**Crystals that contain oxygen: computed effective electron mass, mean nearest-neighbour distance and band gap**

The effective electron mass, mean nearest-neighbour distance and band gap of 11 crystals that contain oxygen, calculated at the PBEsol level with VASP 6.6.1, are listed in the table.

```
crystal       structure  electron mass (mₑ)  mean nearest-neighbour distance (Å)  band gap (eV)
BaSrPdO3           Imm2                 0.4                                2.204           0.34
InPb2SbO6        P4/mmm                 0.3                                2.155           0.43
AlIn3Cu4O8         C2/m                 0.5                                1.898           0.52
GeNi2O4          spinel                 0.7                                1.866           0.60
Ba3VMnO8            R3m                 1.9                                1.922           1.12
Li4CuAgAu2O4       Fmm2                 0.4                                1.952           1.31
MgZnO2         I4_1/amd                 0.3                                2.101           1.85
Na3SbO4           P-43n                 0.4                                2.068           2.27
ZrSi3O8            Immm                 0.9                                1.810           3.10
BaScAlB2O7           R3                 0.6                                1.581           4.58
Si3GeO8            P3m1                 0.6                                1.617           4.75
```

A larger mean nearest-neighbour distance is generally accompanied by a smaller band gap, although the trend is not strict. This tendency is not followed by MgZnO2 and AlIn3Cu4O8. Although the mean nearest-neighbour distance of MgZnO2 is larger (2.101 Å against 1.898 Å), its band gap of 1.85 eV is larger than the 0.52 eV of AlIn3Cu4O8. Another deviation is observed for Na3SbO4 relative to GeNi2O4. The mean nearest-neighbour distance of Na3SbO4 is larger, at 2.068 Å compared with 1.866 Å, whereas its band gap is larger, at 2.27 eV compared with 0.60 eV. Among the crystals listed, Si3GeO8 exhibits the largest band gap, at 4.75 eV, while BaSrPdO3 exhibits the smallest, at 0.34 eV.